## Survey of shear modulus and volume per atom across crystals of space group P4/mmm

The shear modulus and volume per atom tabulated here were calculated for 9 crystals of space group P4/mmm. The calculations used SevenNet-l3i5 and were run in SevenNet.

| crystal | shear modulus (GPa) | volume per atom (Å³) |
|---|---|---|
| Hf3Ti5N8 | 133.02 | 10.50 |
| Ca2TiNbO6 | 72.84 | 12.58 |
| Sr2TaRuO6 | 69.72 | 13.10 |
| Mn2CoPd | 61.68 | 13.50 |
| Sr2TiPbO6 | 74.39 | 13.94 |
| Sr3Fe2CoO6 | 46.64 | 14.26 |
| BaZn4Si3 | 21.96 | 19.48 |
| GaInS2 | 22.37 | 20.76 |
| La6ZnSiC2 | 25.24 | 27.64 |

There is a general tendency for the shear modulus to be lower where the volume per atom is larger, although the pattern is not strict. Sr2TiPbO6 and Sr2TaRuO6 illustrate an exception: the volume per atom of Sr2TiPbO6 (13.94 Å³) is larger than that of Sr2TaRuO6 (13.10 Å³), but the shear modulus of Sr2TiPbO6 (74.39 GPa) is higher than that of Sr2TaRuO6 (69.72 GPa). In the same way, although the volume per atom of La6ZnSiC2 (27.64 Å³) is larger than that of BaZn4Si3 (19.48 Å³), the shear modulus of La6ZnSiC2 (25.24 GPa) is higher than that of BaZn4Si3 (21.96 GPa). The highest shear modulus in the table belongs to Hf3Ti5N8 (133.02 GPa). The lowest shear modulus belongs to BaZn4Si3 (21.96 GPa).